# Table of volume per atom, formation energy and birefringence for crystals that contain lithium

The table below gives the volume per atom, formation energy and birefringence of 8 crystals that contain lithium, as calculated with r2SCAN+D3(BJ) in the unnamed plane-wave code. Unlike the other columns, the mean atomic mass follows from the formula and not from the calculations.

```
crystal,mean atomic mass (u),volume per atom (Å³),formation energy (eV/atom),"birefringence, extraordinary less ordinary index"
LiScO2 (R-3m),21,12.3,-3.112,-0.271
LiTaO3 (R-3),47,11.0,-2.913,-0.323
KLiTa2O6 (Fm-3m),50,12.4,-2.873,0.000
LiNbO3 (R-3),30,10.9,-2.784,-0.387
LiTaO2 (P6_3/mmc),55,9.3,-2.634,-1.151
LiHO (P4/nmm),8,8.3,-1.673,-0.028
Na3Li5Se4 (P-43m),35,20.6,-1.338,0.000
Na7LiSe4 (P-43m),40,24.4,-1.287,0.000
```

A tendency can be seen for the birefringence to be higher where the volume per atom is larger. This does not hold for LiTaO3 and LiHO. The volume per atom of LiTaO3 is larger (11.0 Å³ against 8.3 Å³), but its birefringence is lower, at -0.323 against -0.028. The mean birefringence is -0.491 among the 3 crystals that contain tantalum and -0.137 among the others.